Calculated effective electron mass and effective hole mass of crystals of space group P3m1 that contain tellurium

The values in the table were not taken from experiment but calculated with r2SCAN+D3(BJ) in VASP 6.6.1: they gave the effective electron mass and effective hole mass of 8 crystals of space group P3m1 that contain tellurium. The structures used here had first been relaxed with a different method, PBE+D3(BJ). We obtained the mean atomic mass from the formula of each crystal, not from the calculations. It should be kept in mind that calculations like these do not show whether all of these crystals can be made. Some exist only on paper.

```
crystal	mean atomic mass (u)	electron mass (mₑ)	hole mass (mₑ)
Al4Te2SeS	59.3	0.44	0.41
Ga4TeSeS2	68.7	0.17	0.27
Al2Ga5InTe8	96.1	0.36	0.25
Ga4TeSe3	80.4	0.12	0.22
Ga2TeSe	86.5	0.11	0.19
In4Te2SeS	103.2	0.09	0.17
Ga3InTe4	104.3	0.30	0.17
GaIn3Te2Se2	103.4	0.08	0.12
```

As a rule, though not without exceptions, the crystals with the higher mean atomic mass were those with the smaller effective hole mass. This did not hold for Al2Ga5InTe8 and Ga4TeSe3. Although the mean atomic mass was higher for Al2Ga5InTe8 (96.1 u) than for Ga4TeSe3 (80.4 u), the effective hole mass of Al2Ga5InTe8 (0.25 mₑ) was larger than that of Ga4TeSe3 (0.22 mₑ). The 4 crystals that contain indium had a mean effective hole mass of 0.18 mₑ, against 0.27 mₑ for the rest. In this set, the effective hole mass ranged from 0.12 mₑ for GaIn3Te2Se2 to 0.41 mₑ for Al4Te2SeS.